The table below lists the minimum direct gap and electron affinity of 17 films that contain selenium, calculated at the LDA level with VASP. All calculations were carried out on structures that had been relaxed beforehand using PBEsol.

| crystal | crystal structure | film | minimum direct gap (eV) | electron affinity (eV) |
|---|---|---|---|---|
| RbLiSe(100) | P4/nmm | 6.8 Å | 1.8 | 2.51 |
| SrSe(110) | rock salt | 6.6 Å | 1.0 | 3.01 |
| Pb5SeS4(010) | Immm | 5.9 Å | 1.3 | 3.25 |
| Bi2SeO2(101) | I4/mmm | 7.4 Å | 1.8 | 3.36 |
| MgZnSe2(11-20) | P3m1 | 4.1 Å | 2.8 | 3.63 |
| Pb2SeS(11-20) | P3m1 | 4.2 Å | 1.5 | 3.79 |
| Pb3SeS2(010) | Immm | 9.0 Å | 0.7 | 3.93 |
| Mg5Zn5Te6Se4(110) | – | 11 Å, Se at the surface | 1.6 | 4.10 |
| Ge2SnSe3(010) | Cm | 8.0 Å | 0.8 | 4.26 |
| Si3SeO5(110) | – | 11 Å, Se at the surface | 2.4 | 4.26 |
| ZnSe(10-10) | wurtzite | 13.8 Å | 1.5 | 4.33 |
| ZnCd2SeS2(100) | I-4m2 | 6.1 Å | 1.4 | 4.37 |
| Ga2HgSe2(010) | C2/m | 9.3 Å | 0.7 | 4.47 |
| GeSe(11-20) | R3m | 21.5 Å | 0.4 | 4.48 |
| Sn3Te2Se(10-10) | P-3m1 | 7.6 Å | 0.5 | 4.65 |
| HgSe(10-10) | P3_121 | 6.1 Å | 0.7 | 4.83 |
| Hg2TeSe(110) | Pmc2_1 | 11.6 Å | 0.3 | 4.97 |

Across the table, the electron affinity generally runs opposite to the minimum direct gap: where the minimum direct gap is larger, the electron affinity is usually smaller. For Si3SeO5(110) and SrSe(110) the tendency does not hold. With 2.4 eV, the minimum direct gap of Si3SeO5(110) is larger than the 1.0 eV of SrSe(110), yet its electron affinity, 4.26 eV, is larger than 3.01 eV. Among the crystals in the table, MgZnSe2(11-20) has the largest minimum direct gap (2.8 eV), whereas Hg2TeSe(110) has the smallest (0.3 eV).